SevenNet-0 calculations in SevenNet 0.13.0 give the Young's modulus, volume per atom and bulk modulus shown below for 11 crystals that contain aluminium.

```
crystal       structure  Young's modulus (GPa)  volume per atom (Å³)  bulk modulus (GPa)
Al2In4SbAs4P         P1                   53.1                27.866               49.48
Al2Ga4AsN5         P3m1                  112.8                13.090              110.00
AlCuPt             P3m1                   84.5                14.324              152.62
AlIn5P6              Cm                   75.2                25.394               59.40
Y2Zr3Al3           Amm2                   38.1                22.555               67.03
Al4B4Sb2As5P         P1                   82.3                19.033               82.71
La3TiAl2O9        P-3m1                  186.8                11.509              175.14
Al2Ga4As3P3          Cm                   81.1                22.202               71.28
La2AlRuO6         Fm-3m                  129.3                11.901              197.03
Al2CoCu          Pmc2_1                  103.3                12.669              129.42
Ta3NbAl12         Im-3m                   49.2                15.996              125.46
```

Where the volume per atom is larger, the bulk modulus is usually lower. One case against the tendency is AlCuPt versus Al2Ga4AsN5: volume per atom 14.324 Å³ against 13.090 Å³, but bulk modulus 152.62 GPa against 110.00 GPa, so the bulk modulus of AlCuPt is higher.

Whether every one of these crystals can be made is not shown by such calculations. Some exist only on paper.